Table of maximum atomic spin moments for crystals that contain manganese

Here we give the maximum atomic spin moments of 7 crystals that contain manganese. The values come from PBE+U calculations in VASP. The mean atomic mass needs no calculation. The formula fixes it.

```
crystal,structure,mean atomic mass (u),max. spin moment of an atom (μB)
NaMnP3O9,P-6c2,22.49,4.7
MnOs2As4O14,P-1,45.67,4.7
MnCuPO4,Cmcm,30.49,4.7
MnFeBO4,Pnma,26.51,4.6
RbKMnO2,C2/c,42.30,4.5
Rb3MnCuO4,Cmcm,48.76,3.8
MnTl2O3,Pnma,85.28,3.3
```

As a rule, the maximum atomic spin moment is smaller where the mean atomic mass is higher. The rule does not always hold. Among the departures from this tendency is MnOs2As4O14. Its mean atomic mass of 45.67 u exceeds the 26.51 u of MnFeBO4, whereas its maximum atomic spin moment (4.7 μB) is larger than the 4.6 μB found for MnFeBO4. Keep in mind that these calculations do not show whether every crystal can be made. Some exist only on paper.